This table collects calculated values of density and mean nearest-neighbour distance for 10 crystals that contain aluminium. The calculations used PBE as implemented in VASP. The mean atomic mass in the table comes from the chemical formula, not from the calculations.

```
crystal    structure  density (g/cm³)  mean atomic mass (u)  mean nearest-neighbour distance (Å)
BaZrAl2O6     P4/mmm             5.86                  37.9                                 2.01
Al5Cu3Ru2     P4/mmm             6.49                  52.8                                 2.57
AlInSe3         R-3c             5.33                  75.7                                 2.58
Al3Ge2        P4/mbm             4.14                  45.2                                 2.74
Al3NiCuIr       P4mm             8.38                  65.9                                 2.55
SrAl2In2        Imm2             4.74                  74.2                                 2.90
Mg5Al3          Amm2             2.09                  25.3                                 3.00
Al2GaInO6         R3             5.48                  33.5                                 1.94
Al4Ni           I4/m             3.77                  33.3                                 2.69
Al3CoPtRh       P4mm             9.08                  73.0                                 2.56
```

- At 9.08 g/cm³, the density of Al3CoPtRh is the highest in the table. At the other end stands Mg5Al3, with 2.09 g/cm³.
- The density and the mean nearest-neighbour distance broadly run in opposite directions.
- The tendency does not hold for Al3CoPtRh and Al2GaInO6. Although the density is higher for Al3CoPtRh, at 9.08 g/cm³ compared with 5.48 g/cm³, its mean nearest-neighbour distance of 2.56 Å is larger than the 1.94 Å of Al2GaInO6.
- The comparison of SrAl2In2 and Al4Ni likewise runs against the tendency. SrAl2In2 has a density of 4.74 g/cm³, which is higher than the 3.77 g/cm³ of Al4Ni. Its mean nearest-neighbour distance of 2.90 Å is nevertheless larger than the 2.69 Å of Al4Ni.